Calculated formation energy and volume per atom for crystals of space group P-3m1

PET-OMAD-S+D3(BJ) calculations with UPET 0.3.1 were performed for 12 crystals of space group P-3m1, and the resulting formation energy and volume per atom are given in the table.

```
crystal   formation energy (eV/atom)  volume per atom (Å³)
YSc2N3                       -2.1161                11.872
YGaIn4N6                     -0.3156                12.071
Hf2SN2                       -1.9895                13.599
LiGaS2                       -1.0723                15.513
MoSeS                        -0.8901                17.434
LiGaSe2                      -0.7973                18.007
Mo2Se3S                      -0.7932                18.037
W2Se3S                       -0.6794                18.247
W2TeSe3                      -0.4220                19.815
BaAg2S2                      -0.9673                21.922
Na3BrCl2                     -1.8936                22.054
BaNa2S2                      -1.6084                25.266
```

For the crystals considered here, formation energy and volume per atom vary largely independently of each other. The 3 crystals that contain nitrogen show a mean volume per atom of 12.514 Å³, compared with 19.588 Å³ for the remaining ones. Among the crystals listed, BaNa2S2 exhibits the largest volume per atom, at 25.266 Å³, while YSc2N3 exhibits the smallest, at 11.872 Å³.